The table below gives the electron affinity, ionisation energy and minimum direct gap of 13 single layers that contain bromine, which I calculated with HSE06 in VASP 6.6.1. The crystal structures were relaxed beforehand with PBEsol.

| crystal | electron affinity (eV) | ionisation energy (eV) | minimum direct gap (eV) |
|---|---|---|---|
| Sn2BrN | 4.632 | 5.45 | 1.0 |
| Pb2BrN | 4.584 | 6.13 | 1.6 |
| CuBr | 3.117 | 6.37 | 3.3 |
| AuBr | 5.340 | 6.73 | 1.5 |
| GaSBr | 4.492 | 6.92 | 2.5 |
| LiSbBr4 | 4.330 | 7.09 | 2.9 |
| AgBr | 4.135 | 7.22 | 3.1 |
| BiSbBr6 | 3.976 | 7.28 | 3.4 |
| Sb2BrClO2 | 4.597 | 7.32 | 2.8 |
| HgBr2 | 4.445 | 7.77 | 3.3 |
| BiBrO | 4.498 | 7.89 | 4.1 |
| Bi2BrClO2 | 4.326 | 7.92 | 3.7 |
| MgBr2 | 2.066 | 8.18 | 6.1 |

MgBr2 has the largest minimum direct gap in the table, at 6.1 eV, and Sn2BrN the smallest, at 1.0 eV. On the whole, the minimum direct gap rises with the ionisation energy, though not for every pair. Sb2BrClO2 goes against this. Its ionisation energy is higher than that of CuBr (7.32 eV against 6.37 eV), yet its minimum direct gap is smaller (2.8 eV against 3.3 eV).